# Films with (001) faces: mean nearest-neighbour distance and ionisation energy

The mean nearest-neighbour distance and ionisation energy given here for 9 films with (001) faces are computed values. They come from r2SCAN calculations carried out with the unnamed code.

```
crystal,crystal structure,film,mean nearest-neighbour distance (Å),ionisation energy (eV)
BaO2(001),I4/mmm,6.9 Å,1.8736,4.6
RuWO4(001),P-42_1m,17.0 Å,1.8916,5.7
TiO2(001),I4_1/amd,19.4 Å,1.9317,6.5
Mg3Zn2O5(001),Immm,15.1 Å,2.0681,5.9
BaTiS4(001),C2/c,5.6 Å,2.3087,5.4
MgNb2S4(001),Pnnm,5.0 Å,2.3953,4.6
CaBr2(001),rutile,4.4 Å,2.7877,7.7
RbF(001),rock salt,23.0 Å,2.7957,6.1
LaAs(001),rock salt,15.3 Å,3.0508,3.8
```

The data give no sign of a systematic connection between ionisation energy and mean nearest-neighbour distance. Of all crystals listed, CaBr2(001) has the highest ionisation energy (7.7 eV). LaAs(001) has the lowest ionisation energy (3.8 eV).